Every value in the table below is a calculated one: LAMMPS was used with Stillinger-Weber to obtain the shear modulus, Poisson's ratio, lattice parameter b and Debye temperature of 11 crystals of space group Amm2 that contain sulfur.

```
crystal        shear modulus (GPa)  Poisson's ratio  b (Å)  elastic Debye temperature (K)
Hg4TeSeS2                    18.96            0.347   8.56                         169.92
Zn4TeS3                      35.08            0.325   7.93                         330.11
Zn2CdHg5Se4S4                25.71            0.324   8.23                         218.59
ZnCdHg2S4                    27.25            0.321   8.09                         243.41
Zn4TeSeS2                    35.33            0.319   8.03                         317.68
Cd2Hg2TeSeS2                 24.67            0.304   8.61                         210.71
ZnCd3TeSe2S                  29.30            0.283   8.51                         254.38
Cd3HgTeSeS2                  27.51            0.282   8.56                         233.71
ZnCd3Se3S                    33.44            0.267   8.34                         278.47
Cd4TeSeS2                    31.29            0.257   8.56                         263.20
ZnCd3SeS3                    39.37            0.248   8.19                         322.19
```

If you sort the table by lattice parameter b, you will find that a larger lattice parameter b generally means a lower Debye temperature. Not every pair follows this pattern. Compare Cd4TeSeS2 and Zn2CdHg5Se4S4: Cd4TeSeS2 has the larger lattice parameter b, 8.56 Å to 8.23 Å, and still its Debye temperature, 263.20 K, is higher than the 218.59 K of Zn2CdHg5Se4S4. Cd2Hg2TeSeS2 stands out with the largest lattice parameter b in the table (8.61 Å), while the smallest lattice parameter b belongs to Zn4TeS3 (7.93 Å).